Maximum atomic spin moment and maximum gap near the Fermi level across point defects in crystals that contain titanium

We ran WC in GPAW on 8 point defects in crystals that contain titanium. What came out is the maximum atomic spin moment and maximum gap near the Fermi level you see in the table. We didn't relax the structures in this step. They'd been relaxed with PBEsol before.

```
crystal     crystal structure                               defect  max. spin moment of an atom (μB)  max. gap near the Fermi level (eV)
Mg2TiO4                  Imma  Mg-on-Ti antisite, cell of 28 atoms                             0.193                                 2.5
MgTiO3                      –     N-doped, sheet, cell of 30 atoms                             0.267                                 2.1
Hf2TiVO8                   Cm                              6.25% N                             0.745                                 1.7
ZrTiO4                 Pmc2_1           Cl-doped, cell of 24 atoms                             0.273                                 2.6
ZrHfTiGeO8                I-4    Li interstitial, cell of 25 atoms                             0.349                                 3.2
TiO2                   P2_1/c         Ti vacancy, cell of 23 atoms                             0.477                                 1.9
Ti3SiO8                 P-4m2           As-doped, cell of 24 atoms                             0.286                                 1.3
TiSiC2                   P3m1            P-doped, cell of 36 atoms                             0.113                                 0.6
```

The maximum atomic spin moment runs from 0.113 μB for P-doped TiSiC2 up to 0.745 μB for Hf2TiVO8 with 6.25% N. What about the maximum atomic spin moment and the maximum gap near the Fermi level? In this table I don't see a clear link between them.